The table lists the mean nearest-neighbour distance and formation energy of 15 crystals that contain antimony, calculated with PBE in the unnamed plane-wave code. Unlike the other columns, the mean atomic mass follows directly from the formula.

```
crystal            mean nearest-neighbour distance (Å)  formation energy (eV/atom)  mean atomic mass (u)
B6SbP2N3 (P31m)                                 1.7349                      0.1625                 24.22
Ga4SbAsP2 (Pm)                                  2.4350                     −0.2794                 67.19
AlGa3Sb2P2 (Cm)                                 2.4728                     −0.2404                 67.70
AlSbAs2 (P-4m2)                                 2.5778                      0.0200                 74.65
Al2Ga3Sb4As (R3m)                               2.6272                     −0.1897                 82.51
Ga8AuSb (C222)                                  2.6691                     −0.0358                 87.65
Al5BiSb4 (I-4m2)                                2.7075                     −0.1226                 83.09
ZnAlCuSb2 (Pmmm)                                2.7082                      0.2123                 79.89
BiSbSe3 (Pnma)                                  2.7311                     −0.3123                113.53
GaIn4Sb5 (R3m)                                  2.8175                     −0.1173                113.78
Bi3Sb4Cl3 (C2/m)                                2.8755                     −0.1684                122.03
GeBiSbTe4 (P2)                                  2.8874                     −0.0595                130.54
Sb4Te3Se3 (C2/m)                                2.8968                     −0.1809                110.68
Bi2Sb2Te5Se (Cm)                                3.0231                     −0.1997                137.85
BaCaSb4 (Pm)                                    3.1148                     −0.6687                110.74
```

The largest mean nearest-neighbour distance in the table belongs to BaCaSb4 (3.1148 Å), the smallest to B6SbP2N3 (1.7349 Å). On the whole, entries whose mean nearest-neighbour distance is larger also show a higher mean atomic mass. Despite a mean nearest-neighbour distance of 2.8968 Å, larger than the 2.8175 Å of GaIn4Sb5, Sb4Te3Se3 has a mean atomic mass of 110.68 u, which is lower than the 113.78 u of GaIn4Sb5. Another exception is BaCaSb4. Compared with Bi3Sb4Cl3, it has a larger mean nearest-neighbour distance, 3.1148 Å against 2.8755 Å, yet a mean atomic mass that is lower, 110.74 u against 122.03 u.